# Numerical results for crystals of two elements: Fermi velocity, formation energy and density of states near the Fermi level

For 15 crystals of two elements, the Fermi velocity, formation energy and density of states near the Fermi level were calculated with PBEsol, using VASP, and are listed below.

```
crystal   structure  mean Fermi velocity (×10⁵ m/s)  formation energy (eV/atom)  DOS within 0.2 eV of the Fermi level (states/eV per atom)
AlHg        WC type                            12.9                        0.13                                                       0.41
ZnAg        WC type                            11.6                       -0.05                                                       0.30
Ta2B      CdI2 type                             4.0                       -0.37                                                       0.70
Ag3Sb         P-6m2                             9.8                        0.14                                                       0.34
FeNi2     CdI2 type                             3.4                       -0.01                                                       0.90
AlIn3        P4/mmm                            10.3                        0.08                                                       0.48
LiAl         P4/mmm                            10.9                       -0.10                                                       0.26
InSb           Imm2                            12.2                       -0.02                                                       0.40
FePd           P3m1                             2.8                        0.05                                                       1.04
VIr3     Cu3Au type                             4.7                       -0.50                                                       0.56
MgZn      CsCl type                            12.9                       -0.06                                                       0.32
ThSb      CsCl type                             4.1                       -0.86                                                       0.99
ZrPd      CsCl type                             5.0                       -0.59                                                       1.14
GaSe       P6_3/mmc                             6.8                       -0.31                                                       0.39
GdZn      CsCl type                             3.4                       -0.35                                                       0.94
```

Of all entries, ZrPd has the highest density of states near the Fermi level (1.14 states/eV per atom) and LiAl the lowest density of states near the Fermi level (0.26 states/eV per atom). In most cases, a higher Fermi velocity goes with a lower density of states near the Fermi level. Compared with FeNi2, ZrPd has a higher Fermi velocity (5.0 ×10⁵ m/s against 3.4 ×10⁵ m/s) but a density of states near the Fermi level that is higher (1.14 states/eV per atom against 0.90 states/eV per atom). This pair runs against the tendency. Likewise, AlHg has a higher Fermi velocity than LiAl (12.9 ×10⁵ m/s against 10.9 ×10⁵ m/s) and still shows a higher density of states near the Fermi level (0.41 states/eV per atom against 0.26 states/eV per atom). The 3 crystals that contain aluminium have a mean density of states near the Fermi level of 0.38 states/eV per atom, the others a mean of 0.67 states/eV per atom.